With PBEsol in Quantum ESPRESSO 7.5, the density and volume per atom were calculated for 9 crystals that contain tellurium. The table collects the results. The column for mean atomic mass comes straight from the formula of each crystal, not from the calculations.

```
crystal      structure  density (g/cm³)  volume per atom (Å³)  mean atomic mass (u)
MgCd4Te2Se3        R3m              5.3                 30.24                 96.61
K2TeCl6          Fm-3m              2.7                 28.43                 46.50
Bi2TeSe2         I-4m2              6.6                 35.42                140.70
HgTe            P3_221              9.1                 29.87                164.09
Li8TeS3          Pm-3m              2.3                 16.80                 23.28
MoTeO6          P4/mmm              4.9                 13.67                 39.94
TaNbTeSe7           P1              6.9                 22.84                 95.43
AgBiTeO         P4/nmm              9.3                 20.58                115.11
Ca2NbSbTe6       P-3m1              5.2                 33.66                106.04
```

Across the table, a higher mean atomic mass is mostly found in crystals whose volume per atom is larger. Not every pair follows this. MgCd4Te2Se3 has a larger volume per atom than AgBiTeO, 30.24 Å³ against 20.58 Å³, yet its mean atomic mass is lower: 96.61 u against 115.11 u. With a volume per atom of 33.66 Å³ against 29.87 Å³ for HgTe, Ca2NbSbTe6 has the larger volume per atom of the two. Here too the tendency fails, since the mean atomic mass of Ca2NbSbTe6 (106.04 u) is lower than that of HgTe (164.09 u). With volume per atom values of 30.24 Å³ and 29.87 Å³, MgCd4Te2Se3 and HgTe are almost alike in this respect. Their mean atomic mass, however, differs clearly, at 96.61 u and 164.09 u.